Crystals that contain hafnium: effective electron mass, formation energy, mean nearest-neighbour distance and band gap

The table below lists the effective electron mass, formation energy, mean nearest-neighbour distance and band gap of 10 crystals that contain hafnium, all calculated with r2SCAN+rVV10 in VASP 6.6.1.

| crystal | structure | electron mass (mₑ) | formation energy (eV/atom) | mean nearest-neighbour distance (Å) | band gap (eV) |
|---|---|---|---|---|---|
| HfPt2SnSe8 | P2/m | 0.4 | -0.68 | 2.560 | 0.485 |
| HfPt2SnS8 | P2/m | 0.5 | -0.83 | 2.431 | 1.070 |
| HfPdS4 | P2/m | 0.4 | -1.03 | 2.442 | 0.372 |
| Zr3HfSe8 | P-4m2 | 0.5 | -1.27 | 2.668 | 0.677 |
| Zr3HfS8 | P-4m2 | 0.2 | -1.64 | 2.533 | 1.167 |
| ZrHfSeS3 | P3m1 | 0.6 | -1.80 | 2.573 | 0.838 |
| ZrHfS4 | P3m1 | 0.7 | -1.87 | 2.552 | 1.256 |
| HfGeO3 | cubic perovskite | 0.3 | -2.38 | 2.196 | 1.774 |
| Hf3TiO8 | P-4m2 | 1.4 | -3.75 | 2.014 | 2.717 |
| BaSrHf2O6 | Cmmm | 0.5 | -3.80 | 2.210 | 4.204 |

The largest band gap belongs to BaSrHf2O6 (4.204 eV), while HfPdS4 has the smallest (0.372 eV). The band gap and the formation energy are broadly linked in an inverse way, in that crystals with a larger band gap mostly show a lower formation energy. The tendency does not hold everywhere. Compared with Zr3HfSe8, HfPt2SnS8 has a larger band gap (1.070 eV against 0.677 eV) but a higher formation energy (-0.83 eV/atom against -1.27 eV/atom).